For this exercise we took 8 crystals that contain antimony and calculated their densities with r2SCAN+rVV10, using VASP. The results are in the table. Unlike the other columns, the mean atomic mass needed no calculation. We worked it out from the formula.

| crystal | density (g/cm³) | mean atomic mass (u) |
|---|---|---|
| GeSb2Te4 (I422) | 6.029 | 118 |
| Be2Sb3P (P-6m2) | 5.380 | 69 |
| SbAsSe4 (I4) | 5.580 | 85 |
| Al2SbP3 (P-3m1) | 4.150 | 45 |
| Ga2SbP3 (P-6m2) | 5.341 | 59 |
| TlSbO2 (I4_1/amd) | 8.722 | 90 |
| AuSbCl4 (P4/mmm) | 4.337 | 77 |
| SbAsSe4 (P4/mmm) | 4.443 | 85 |

Next we compared the mean atomic mass with the density. Crystals with a higher mean atomic mass mostly had a higher density as well, though not in every case. The trend did not hold for every pair. AuSbCl4 had the higher mean atomic mass (77 u against 59 u), yet its density (4.337 g/cm³) was lower than that of Ga2SbP3 (5.341 g/cm³).

AuSbCl4 turned out less dense than Ga2SbP3 even though its atoms were heavier. This was because the volume per atom of AuSbCl4 was 29.39 Å³, compared with 18.35 Å³ for Ga2SbP3. Since density equals mean atomic mass over volume per atom, the larger volume outweighed the higher mass. SbAsSe4 (P4/mmm) was also an exception: its mean atomic mass was higher than that of Be2Sb3P (85 u against 69 u), yet its density was lower (4.443 g/cm³ against 5.380 g/cm³). At first it may seem odd that SbAsSe4 (P4/mmm) was less dense than Be2Sb3P while having heavier atoms. The explanation was the space each atom occupied, 31.93 Å³ for SbAsSe4 (P4/mmm) against 21.31 Å³ for Be2Sb3P. Density is mean atomic mass divided by volume per atom, and here the volume won. The highest density in the table belonged to TlSbO2, with 8.722 g/cm³, and the lowest to Al2SbP3, with 4.150 g/cm³.